Computed maximum atomic spin moment and outward shift of the neighbours for point defects in crystals that contain nickel

We calculated the maximum atomic spin moment and outward shift of the neighbours of 11 point defects in crystals that contain nickel with PBEsol, running the calculations in the unnamed code. The table gathers the results.

| crystal | crystal structure | defect | max. spin moment of an atom (μB) | mean outward shift of neighbours (Å) |
|---|---|---|---|---|
| HfCoNiSi2 | I-4m2 | Ni vacancy, cell of 24 atoms | 0.0 | -0.308 |
| CoNiPt2 | Cmmm | Pt vacancy (site 1 of 2), cell of 31 atoms | 2.0 | -0.054 |
| MnFeNiPt | P4mm | Pt vacancy, cell of 31 atoms | 3.4 | -0.050 |
| MnNiF6 | R-3 | Mn-on-Ni antisite, cell of 32 atoms | 3.6 | -0.030 |
| In2Ni9Sb | P4/mmm | Ni vacancy (site 4 of 4), cell of 47 atoms | 0.1 | -0.013 |
| AlCoNiCu | I-4m2 | Ni vacancy, cell of 31 atoms | 0.7 | -0.013 |
| Th2Ni17 | P6_3/mmc | Ni vacancy (14-fold site), cell of 37 atoms | 0.5 | -0.010 |
| LaNi5 | P6/mmm | Ni vacancy (6-fold site), cell of 35 atoms | 0.3 | 0.006 |
| ZnFe2Ni3 | Pmmm | Zn-on-Ni antisite (next to 8 Fe and 4 Ni), cell of 36 atoms | 2.5 | 0.028 |
| TiNiO3 | R-3 | O vacancy, cell of 39 atoms | 1.4 | 0.060 |
| MnNiHO3 | Cmc2_1 | Mn vacancy, cell of 23 atoms | 2.4 | 0.146 |

Knowing the outward shift of the neighbours of a crystal in this table tells you little about its maximum atomic spin moment. Scanning the outward shift of the neighbours column, you will find the largest value for the Mn vacancy in MnNiHO3, at 0.146 Å, and the smallest for the Ni vacancy in HfCoNiSi2, at -0.308 Å. If we take only the crystals that contain cobalt, there are 3 of them, and their mean outward shift of the neighbours is -0.125 Å. The remaining ones come to 0.017 Å.